Below are mean nearest-neighbour distance, shear modulus and longitudinal speed of sound for 12 crystals of space group Pmma, as obtained from calculations with PET-OMAD-S in UPET 0.3.1. The results do not address whether each crystal can be made. Not all of them have been made, and some exist only on paper.

```
crystal    mean nearest-neighbour distance (Å)  shear modulus (GPa)  longitudinal speed of sound (km/s)
CdAu                                    2.9017                   24                                3.16
Se                                      2.6800                   13                                3.47
ZrHfV2Re2                               2.7291                   45                                4.39
TaPt                                    2.7831                  109                                4.51
PtRe                                    2.6773                  141                                4.85
IrW                                     2.7126                  165                                5.11
Ti2TaVMo2                               2.6777                   52                                5.16
VPt                                     2.6497                  120                                5.24
OsRe                                    2.6927                  189                                5.28
IrMo                                    2.7019                  160                                5.61
HfTiW2O8                                1.9907                   74                                6.13
ZrTaN2                                  2.2248                  157                                6.53
```

The mean nearest-neighbour distance ranges from 1.9907 Å for HfTiW2O8 to 2.9017 Å for CdAu. Crystals with a higher longitudinal speed of sound tend to have a smaller mean nearest-neighbour distance. The tendency does not hold for IrMo compared with PtRe. With longitudinal speed of sound values of 5.61 km/s and 4.85 km/s, their mean nearest-neighbour distances are 2.7019 Å and 2.6773 Å, so the mean nearest-neighbour distance of IrMo is larger.